### Calculated ionisation energy and minimum direct gap of films with (100) faces

Using VASP 6.6.1 at the HSE06 level, we obtained the ionisation energy and minimum direct gap of 16 films with (100) faces, as listed below. Prior to these calculations, all structures were relaxed with PBEsol.

```
crystal          crystal structure                    film  ionisation energy (eV)  minimum direct gap (eV)
KMg3In2Bi3(100)                  –  7 Å, In at the surface                   4.716                     0.50
YAgTe2(100)                P-42_1m                  10.4 Å                   5.625                     1.22
GePbSeS(100)                Pmn2_1                   6.1 Å                   4.637                     1.35
Ga5Sb3AsP(100)                   –   8 Å, P at the surface                   5.161                     1.42
Ca4P2O(100)                 I4/mmm                   4.5 Å                   3.349                     1.55
Si3GeSn2(100)                 Imm2         8.2 Å, H-capped                   4.880                     1.57
GaIn2As3(100)                I-4m2                   4.2 Å                   5.449                     1.88
Al3SbAs2(100)                 Imm2                   8.3 Å                   5.659                     1.94
YSc2InN4(100)                I-4m2                  11.6 Å                   4.249                     1.97
Si5Ge(100)                    Imm2         5.8 Å, H-capped                   5.270                     2.22
ZnCd2SeS2(100)                Imm2                   6.1 Å                   6.447                     2.87
Ga2PN(100)                  Pmn2_1                   7.0 Å                   6.161                     2.96
Cs2SnBrCl5(100)               I4mm                  14.8 Å                   7.929                     3.65
TiO2(100)                 P4_2/mnm                   6.9 Å                   8.871                     3.68
SiO2(100)                   Pna2_1                  12.7 Å                   8.019                     4.04
Li3ICl2(100)                I4/mmm                   7.8 Å                   5.861                     4.21
```

Among the crystals listed, the highest ionisation energy is found for TiO2(100), at 8.871 eV, while Ca4P2O(100) has the lowest, at 3.349 eV. Crystals with a higher ionisation energy tend to have a larger minimum direct gap as well. Exceptions do occur. YAgTe2(100) has a higher ionisation energy than YSc2InN4(100) (5.625 eV against 4.249 eV), yet its minimum direct gap is smaller (1.22 eV against 1.97 eV).